This table holds calculated values, not measured ones: the mean nearest-neighbour distance and formation energy of 10 crystals of space group P6_3/mmc, obtained with PET-MAD-S 1.6+D3(BJ) in UPET. The mean atomic mass is given by the formula and does not depend on the calculations.

```
crystal  mean atomic mass (u)  mean nearest-neighbour distance (Å)  formation energy (eV/atom)
KHgSb                  120.48                                3.093                      -0.464
KZnP                    45.15                                2.689                      -0.617
MoSe2                   84.63                                2.525                      -0.753
ZnS                     48.72                                2.236                      -0.782
CaGa2P2                 48.29                                2.510                      -0.827
NaS                     27.52                                2.501                      -1.116
MgMoN2                  37.07                                2.116                      -1.173
CaMoN2                  41.01                                2.195                      -1.180
CsMgBr3                 79.39                                2.886                      -2.095
BaS                     84.70                                3.087                      -2.386
```

A higher mean atomic mass usually goes with a larger mean nearest-neighbour distance here. The tendency does not hold for ZnS and KZnP. The mean atomic mass of ZnS is 48.72 u and that of KZnP is 45.15 u, but the mean nearest-neighbour distance of ZnS, 2.236 Å, is smaller than the 2.689 Å of KZnP. Compare MoSe2 with BaS. With 84.63 u and 84.70 u, the two are almost alike in mean atomic mass, yet the mean nearest-neighbour distance is 2.525 Å for MoSe2 and 3.087 Å for BaS.